The maximum atomic spin moment and band gap in this table rest on calculations with HSE03 in VASP and cover 9 crystals that contain oxygen. A separate method, r2SCAN, supplies the relaxed crystal structures used here. The mean atomic mass listed here derives from the formula and needs no calculation.

| crystal | structure | max. spin moment of an atom (μB) | mean atomic mass (u) | band gap (eV) |
|---|---|---|---|---|
| LiVPO5 | Pnma | 1.01 | 21.11 | 2.57 |
| VO2 | P4_2/mnm | 1.04 | 27.65 | 0.00 |
| Sr3Mn2O8 | R-3m | 1.79 | 38.52 | 2.90 |
| BaSc2FeO6 | R-3 | 2.03 | 37.91 | 2.61 |
| LaCrTeO6 | P-31m | 2.48 | 46.06 | 0.00 |
| Ba2CoWO6 | Fm-3m | 2.72 | 61.34 | 0.00 |
| BaCaCoWO6 | F-43m | 2.73 | 51.62 | 0.00 |
| LaCrTeO6 | P-31c | 2.85 | 46.06 | 3.84 |
| ZrMnO3 | R-3 | 4.56 | 38.83 | 4.25 |

In most pairs of crystals, the one with the larger maximum atomic spin moment also has the higher mean atomic mass. One exception involves ZrMnO3 and Ba2CoWO6. The maximum atomic spin moment of ZrMnO3 (4.56 μB) exceeds that of Ba2CoWO6 (2.72 μB), while its mean atomic mass (38.83 u) is lower than that of Ba2CoWO6 (61.34 u).